Below are 8 nitrogen vacancies in crystals that contain nitrogen. Their maximum shift of a host atom, maximum atomic spin moment and maximum gap near the Fermi level were calculated with r2SCAN. The program was the unnamed code.

| crystal | crystal structure | defect | max. shift of a host atom (Å) | max. spin moment of an atom (μB) | max. gap near the Fermi level (eV) |
|---|---|---|---|---|---|
| Ge2SiN4 | Pm | N vacancy (site 8 of 8), cell of 41 atoms | 0.314 | 0.1 | 1.01 |
| Mg2SiSnN4 | Pc | N vacancy (site 1 of 4), cell of 31 atoms | 0.188 | 0.1 | 1.17 |
| Si5GeN8 | Pm | N vacancy (site 2 of 8), cell of 27 atoms | 0.427 | 0.1 | 1.23 |
| ScAl2GaN4 | Pm | N vacancy (next to 1 Al, 2 Ga and 1 Sc), cell of 31 atoms | 0.148 | 0.1 | 1.39 |
| NaNO3 | R-3c | N vacancy, cell of 29 atoms | 1.030 | 0.3 | 1.79 |
| GaAlN2 | R3m | N vacancy (next to 3 Al and 1 Ga), cell of 27 atoms | 0.051 | 0.1 | 2.53 |
| Si3N4 | P6_3/m | N vacancy (site 1 of 2), cell of 41 atoms | 0.078 | 0.1 | 2.65 |
| AlN | zinc blende | N vacancy, cell of 53 atoms | 0.005 | 0.0 | 2.92 |

Crystals with a larger maximum shift of a host atom mostly have a larger maximum atomic spin moment as well.